Table of maximum zone-centre phonon frequency without LO shift, refractive index, minimum optical phonon frequency and static permittivity for crystals that contain titanium

r2SCAN calculations in the unnamed plane-wave code give the maximum zone-centre phonon frequency without LO shift, refractive index, minimum optical phonon frequency and static permittivity shown below for 8 crystals that contain titanium.

```
crystal,structure,"max. phonon at Γ, no LO shift (cm⁻¹)",long-wavelength refractive index,min. optical phonon at Γ (cm⁻¹),static relative permittivity
Mg2TiO4,spinel,782,1.89,209.91,9.56
TiO2,Pbca,860,2.52,123.29,61.52
Y2Ti2O7,Fd-3m,785,2.32,34.44,212.23
Sr2ZrTiO6,I4/m,820,2.20,-29.93,73.53
MgTiO3,P4mm,829,1.95,102.20,12.61
ZrTi3O8,Pm,1000,1.93,27.19,12.90
HfTiO4,P2_1/m,995,1.83,16.01,10.17
ZrTi2Pb3O9,Pmm2,735,2.42,43.02,83.52
```

Crystals whose refractive index is higher tend to have a higher static permittivity as well. This does not hold for TiO2 and Y2Ti2O7. Although TiO2 has the higher refractive index (2.52 against 2.32), its static permittivity of 61.52 is lower than the 212.23 of Y2Ti2O7. The refractive index spans from 1.83 for HfTiO4 to 2.52 for TiO2.

Frequencies listed as negative are imaginary. Their presence means the structure is not stable in this form.